### Degree of spin polarisation near the Fermi level and net spin moment per atom of crystals that contain vanadium

The following table holds calculated values. It gives the degree of spin polarisation near the Fermi level and net spin moment per atom for 18 crystals that contain vanadium. The calculations used PBEsol in Quantum ESPRESSO. The formula of each crystal gives its mean atomic mass. No calculation is involved in that value.

| crystal | structure | degree of spin polarisation (%) | mean atomic mass (u) | net moment per atom (μB) |
|---|---|---|---|---|
| HfNb2VN4 | P2/m | 12.10 | 58.91 | 0.062 |
| ZrVTe8 | P422 | 18.38 | 116.30 | 0.066 |
| NbVSe4 | Cmmm | 16.24 | 76.62 | 0.080 |
| VZn4N4 | P-43m | 70.39 | 40.94 | 0.107 |
| V2AlFe3 | P4/mmm | 50.70 | 49.40 | 0.120 |
| Nb3V2N5 | I4/mmm | 17.26 | 45.06 | 0.144 |
| TiVO4 | I-4m2 | 88.83 | 27.13 | 0.156 |
| La2VCoS6 | P4/mmm | 78.91 | 58.01 | 0.157 |
| VSn2 | P6_222 | 29.32 | 96.12 | 0.161 |
| TiVO4 | Cmmm | 97.40 | 27.13 | 0.167 |
| La2VAlO6 | P4/mmm | 71.08 | 45.17 | 0.172 |
| ZrHfVN3 | Imm2 | 20.31 | 60.45 | 0.191 |
| VAl2BiO6 | R3 | 100.00 | 40.99 | 0.200 |
| TaVO4 | I-4m2 | 91.10 | 49.31 | 0.320 |
| VCrN2 | P4/mmm | 24.26 | 32.74 | 0.405 |
| VCoAs2 | Pmn2_1 | 0.34 | 64.93 | 0.434 |
| VMn | WC type | 6.40 | 52.94 | 0.719 |
| VCo2Sn | Heusler | 43.68 | 71.88 | 0.732 |

Knowing the net spin moment per atom of a crystal here says little about its mean atomic mass. 3 crystals in the table contain cobalt. Their mean net spin moment per atom is 0.441 μB. The mean for the other crystals is 0.205 μB.